Table of calculated maximum atomic spin moment and substitution energy for point defects in crystals that contain gallium

The table below lists the maximum atomic spin moment and substitution energy of 8 point defects in crystals that contain gallium, calculated at the PBEsol level with ABINIT.

```
crystal,crystal structure,defect,max. spin moment of an atom (μB),substitution energy (eV)
Ga2TeSO,Imm2,"As-doped, cell of 30 atoms",0.32,1.31
Al3GaB2N6,Cm,"Sn-doped, cell of 36 atoms",0.17,5.88
AlGaO3,R3,"N-doped, cell of 40 atoms",0.64,5.00
InGaZnO4,R3m,"Hg-doped, cell of 28 atoms",0.18,5.58
Zn2Al3GaO8,R-3m,"N-doped, cell of 28 atoms",0.51,5.25
AlGa2InO6,R3,"Pb-doped, cell of 40 atoms",0.21,6.90
GaInO3,R32,"Zn-doped, cell of 40 atoms",0.10,2.09
Al3GaO6,Cm,"P-doped, cell of 30 atoms",0.30,6.91
```

In this set of crystals, knowing the substitution energy gives little indication of the maximum atomic spin moment. Among the crystals in the table, P-doped Al3GaO6 has the highest substitution energy (6.91 eV), whereas As-doped Ga2TeSO has the lowest (1.31 eV). A mean substitution energy of 5.99 eV is found for the 5 crystals that contain aluminium, against 2.99 eV for the remaining crystals.

The defects considered here are neutral, with energies given for atoms exchanged with the pure elements.